### Worked example: band gap and formation energy of crystals of space group Cmcm that contain oxygen

We begin with a table of 10 crystals of space group Cmcm that contain oxygen, giving the band gap and formation energy of each as calculated with PBEsol in the program GPAW. As a rule, PBEsol gives band gaps that are smaller than those measured.

```
crystal	band gap (eV)	formation energy (eV/atom)
MgZr2O5	4.348	-3.305
MgCrO4	2.313	-2.155
Ge3N2O3	1.803	-0.916
WO3	1.142	-2.194
Ca4SbPO	1.000	-1.674
TaSbO5	0.977	-1.893
HgPbO3	0.000	-0.642
SrNiTeO	0.000	-1.138
MgAs2O5	0.000	-1.471
SrCuSeO	0.000	-1.279
```

Taking the 3 crystals that contain magnesium on their own, we find a mean band gap of 2.220 eV. For the remainder the mean is 0.703 eV. The formation energy and the band gap broadly move in opposite directions: the crystals with a higher formation energy are, for the most part, those with a smaller band gap. This does not hold for every pair. Although the formation energy of Ge3N2O3 (−0.916 eV/atom) is higher than that of TaSbO5 (−1.893 eV/atom), the band gap of Ge3N2O3 is larger: 1.803 eV against 0.977 eV.